This table covers 8 crystals of space group Pmmm that contain silicon. For each, it gives the mean nearest-neighbour distance and transverse speed of sound. We calculated them with PBE in CP2K.

| crystal | mean nearest-neighbour distance (Å) | transverse speed of sound (km/s) |
|---|---|---|
| SiGe2SnO8 | 1.898 | 4.5 |
| HfSiGeSnO8 | 1.951 | 3.9 |
| VMoSi2 | 2.518 | 3.6 |
| VWSi2 | 2.521 | 3.2 |
| TaVSi2 | 2.548 | 3.2 |
| TiVSi2 | 2.557 | 3.5 |
| HfVSi2 | 2.631 | 2.7 |
| ZrTaSi2 | 2.667 | 2.9 |

In this table, the mean nearest-neighbour distance of ZrTaSi2 is the largest, at 2.667 Å. That of SiGe2SnO8 is the smallest, at 1.898 Å. The transverse speed of sound and the mean nearest-neighbour distance tend to move in opposite directions. A higher transverse speed of sound usually goes with a smaller mean nearest-neighbour distance. TiVSi2 and VWSi2 break the pattern. The transverse speed of sound is 3.5 km/s for TiVSi2 and 3.2 km/s for VWSi2. The mean nearest-neighbour distance is 2.557 Å for TiVSi2 and 2.521 Å for VWSi2, so that of TiVSi2 is larger.